**Hafnium vacancies in crystals that contain nitrogen, defect formation energy, maximum shift of a host atom and outward shift of the neighbours**

Data: defect formation energy, maximum shift of a host atom and outward shift of the neighbours of 12 hafnium vacancies in crystals that contain nitrogen, each value calculated in VASP 6.6.1 with PBEsol.

```
crystal    crystal structure                                              defect  defect formation energy (eV)  max. shift of a host atom (Å)  mean outward shift of neighbours (Å)
Zr2Hf2N3                 R3m          Hf vacancy (3-fold site), cell of 27 atoms                           3.4                          0.104                                  0.06
Hf4C3N                 Pm-3m  Hf vacancy (next to 4 C and 2 N), cell of 31 atoms                           7.2                          0.119                                  0.10
ZrHfTiN3                P3m1                        Hf vacancy, cell of 23 atoms                           3.4                          0.116                                  0.09
ZrHfTi2N4               Pmm2                        Hf vacancy, cell of 31 atoms                           4.1                          0.090                                  0.08
ZrHf2TiN4               P2/m          Hf vacancy (site 2 of 2), cell of 31 atoms                           2.6                          0.125                                  0.10
HfIN                       –                 Hf vacancy, sheet, cell of 23 atoms                           9.3                          0.190                                  0.16
Hf5CN4                  R-3m          Hf vacancy (site 1 of 3), cell of 29 atoms                           3.0                          0.106                                  0.10
HfTi3C2N2               Pmmm                        Hf vacancy, cell of 31 atoms                           7.1                          0.083                                  0.03
Zr2Hf2CN3               Imm2  Hf vacancy (next to 2 C and 4 N), cell of 31 atoms                           4.8                          0.134                                  0.09
HfBrN                      –                 Hf vacancy, sheet, cell of 23 atoms                          12.6                          0.585                                  0.11
ZrHf2W3N6                P-6          Hf vacancy (site 2 of 2), cell of 35 atoms                           4.7                          0.125                                  0.11
HfTiN2                  Pmmn                        Hf vacancy, cell of 31 atoms                           3.4                          0.090                                  0.04
```

The largest maximum shift of a host atom belongs to the Hf vacancy in HfBrN (0.585 Å), the smallest maximum shift of a host atom to the Hf vacancy in HfTi3C2N2 (0.083 Å). Crystals with a larger outward shift of the neighbours mostly have a larger maximum shift of a host atom as well. The Hf vacancy in Hf4C3N and the Hf vacancy in Zr2Hf2CN3 run against this tendency. The Hf vacancy in Hf4C3N has the larger outward shift of the neighbours, 0.10 Å against 0.09 Å, but its maximum shift of a host atom, 0.119 Å, is smaller than the 0.134 Å of the Hf vacancy in Zr2Hf2CN3. The defects considered carry no charge, and the reference for exchanged atoms is the pure elements.